Defect formation energy and gap between filled and empty levels for a set of point defects in crystals that contain selenium

Here we give the defect formation energy and gap between filled and empty levels of 12 point defects in crystals that contain selenium. The values come from r2SCAN calculations in the unnamed code.

```
crystal     crystal structure                                                     defect  defect formation energy (eV)  gap between filled and empty levels (eV)
TaNbWSe4S2                  –  S vacancy (next to 2 Ta and 1 W), sheet, cell of 26 atoms                           3.4                                      0.19
Ba3In2SeO5             P4/mmm                Ba vacancy (12-fold site), cell of 32 atoms                           8.1                                      0.00
MgMnCr4Se8              F-43m                          Cr interstitial, cell of 29 atoms                           1.4                                      0.00
Cd4SeS3                  P3m1           Se-on-S antisite (site 1 of 3), cell of 32 atoms                           0.2                                      1.29
GaIn5Se6                    –   Ga-on-Se antisite (site 5 of 6), sheet, cell of 36 atoms                           3.3                                      0.08
Cd6Se5S                    R3                 Se vacancy (site 2 of 3), cell of 23 atoms                           3.1                                      1.53
Cu2GeSe3                   Cc                        Cu-on-Ge antisite, cell of 36 atoms                           0.2                                      0.00
Ga2Se3                 I4_1md                 Se vacancy (3-fold site), cell of 39 atoms                           1.2                                      1.87
W4SeS7                      –           S vacancy (site 2 of 3), sheet, cell of 35 atoms                           3.2                                      1.34
ZnAl2Se4                  I-4                               Zn vacancy, cell of 34 atoms                           3.7                                      0.00
NbCu3Se3S                 R3m                                S vacancy, cell of 31 atoms                           4.2                                      1.38
LuTlSe2                  R-3m                               Se vacancy, cell of 27 atoms                           4.1                                      0.66
```

In this table, the gap between filled and empty levels and the defect formation energy show no clear relation. We treat the defects as neutral. Atoms are exchanged with the pure elements in the energies given.